Density and volume per atom of crystals of space group Pm-3n: calculated values

This exercise uses calculated data for 17 crystals of space group Pm-3n. The table gives density and volume per atom, obtained with PBE in VASP. The calculations do not produce the mean atomic mass. That value is fixed by the composition of each crystal.

```
crystal  density (g/cm³)  mean atomic mass (u)  volume per atom (Å³)
Tl                 10.63                   204                  31.9
Hg                 10.48                   201                  31.8
HfC3                9.15                    54                   9.7
ZnCu3               8.28                    64                  12.8
Sb                  7.24                   122                  27.9
Sb3Se               7.02                   111                  26.3
GaSb3               6.83                   109                  26.5
CuI3                5.97                   111                  30.9
Zn3Al               5.79                    56                  16.0
Si3Sn               4.48                    51                  18.8
GaAs                4.04                    72                  29.8
ZnS                 3.22                    49                  25.1
Si                  3.15                    28                  14.8
B3C                 2.88                    11                   6.4
BN                  2.82                    12                   7.3
Ca3As               2.68                    49                  30.3
Be3Cl               2.14                    16                  12.1
```

For Tl the density is 10.63 g/cm³, the highest value in the table. For Be3Cl it is 2.14 g/cm³, the lowest value. A tendency appears when we sort by the mean atomic mass. As the mean atomic mass becomes higher, the density mostly becomes higher. An exception to the trend: CuI3 has a higher mean atomic mass than HfC3 (111 u against 54 u), but a lower density (5.97 g/cm³ against 9.15 g/cm³). The atoms of CuI3 take up more room, 30.9 Å³ per atom against 9.7 Å³ for HfC3. This is why CuI3 is the less dense crystal. Its heavier atoms are not enough to change that. Density depends only on mass and volume per atom.